**Calculated band gap, maximum zone-centre phonon frequency without LO shift and electronic permittivity of crystals of space group I-42d**

Listed below are band gap, maximum zone-centre phonon frequency without LO shift and electronic permittivity for 8 crystals of space group I-42d. None of the values is measured, since all come from PBE calculations in the unnamed code.

\begin{tabular}{lrrr}
\hline
crystal & band gap (eV) & max. phonon at Γ, no LO shift (cm⁻¹) & electronic relative permittivity \\
\hline
MgCdTe2 & 1.451 & 245.85 & 6.818 \\
Si2GeN4 & 3.078 & 904.84 & 5.082 \\
Hf2GeN4 & 1.712 & 764.06 & 7.549 \\
SnS2 & 1.896 & 338.08 & 5.215 \\
LiAgF2 & 1.353 & 455.41 & 2.795 \\
ZrSi2N4 & 2.781 & 880.71 & 6.827 \\
KInSe2 & 1.410 & 208.65 & 5.179 \\
HfSi2N4 & 2.934 & 887.26 & 6.476 \\
\hline
\end{tabular}

Crystals with a higher maximum zone-centre phonon frequency without LO shift tend to have a larger band gap. One exception concerns LiAgF2 and MgCdTe2. Of the two, LiAgF2 has the higher maximum zone-centre phonon frequency without LO shift, at 455.41 cm⁻¹ compared with 245.85 cm⁻¹. Its band gap of 1.353 eV is nevertheless smaller than the 1.451 eV found for MgCdTe2. The 4 crystals that contain nitrogen have a mean maximum zone-centre phonon frequency without LO shift of 859.22 cm⁻¹. The remaining crystals average 312.00 cm⁻¹. The maximum zone-centre phonon frequency without LO shift ranges from 208.65 cm⁻¹ for KInSe2 to 904.84 cm⁻¹ for Si2GeN4.